# Crystals that contain oxygen and their calculated Young's modulus, mean nearest-neighbour distance and longitudinal speed of sound

For 20 crystals that contain oxygen, the Young's modulus, mean nearest-neighbour distance and longitudinal speed of sound given in the table were obtained from MACE-MPA-0 calculations performed with MACE.

\begin{tabular}{lrrrr}
\hline
crystal & structure & Young's modulus (GPa) & mean nearest-neighbour distance (Å) & longitudinal speed of sound (km/s) \\
\hline
TiCO4 & F-43m & 72.7 & 1.448 & 8.9 \\
ZrZnB2O6 & R-3 & 159.3 & 1.540 & 7.0 \\
KTaO3 & cubic perovskite & 277.0 & 2.182 & 6.9 \\
LaYSc2O6 & P-6m2 & 161.3 & 2.128 & 6.9 \\
Li2TaNbO6 & R-3 & 233.7 & 2.005 & 6.8 \\
MgZnSiO4 & I2\_12\_12\_1 & 112.9 & 1.751 & 6.8 \\
Ba4ZrHfTi2O12 & I4/mmm & 240.4 & 2.196 & 6.7 \\
TaNbAl2O8 & I-4 & 152.6 & 1.837 & 6.6 \\
AlIn2BO6 & R32 & 141.0 & 1.673 & 6.4 \\
Ca2GaOsO6 & Fm-3m & 163.8 & 2.113 & 6.4 \\
LuAl2BiO6 & P4/mmm & 289.0 & 2.007 & 6.4 \\
SrGe2PbO6 & R-3m & 246.2 & 2.098 & 6.2 \\
Ba2NbFeO6 & Fm-3m & 176.4 & 2.212 & 6.2 \\
Ba2LuNbO6 & Fm-3m & 205.1 & 2.237 & 6.0 \\
Ti3GeN4O2 & P1 & 73.8 & 1.836 & 5.6 \\
NaCuO & P4/mmm & 85.8 & 2.044 & 5.2 \\
LaEuO3 & P3m1 & 96.7 & 2.400 & 4.6 \\
La4S5O & Cm & 57.3 & 2.682 & 4.3 \\
Ba2PbBiO6 & C2/m & 86.4 & 2.315 & 4.3 \\
Ba2I2O & Ibam & 26.9 & 2.979 & 2.8 \\
\hline
\end{tabular}

The longitudinal speed of sound is highest for TiCO4 (8.9 km/s) and lowest for Ba2I2O (2.8 km/s). A lower longitudinal speed of sound is mostly found in crystals whose mean nearest-neighbour distance is larger. Not all pairs follow the trend. For KTaO3, the mean nearest-neighbour distance is larger than for Ti3GeN4O2 (2.182 Å against 1.836 Å), while the longitudinal speed of sound of KTaO3 (6.9 km/s) is higher than that of Ti3GeN4O2 (5.6 km/s).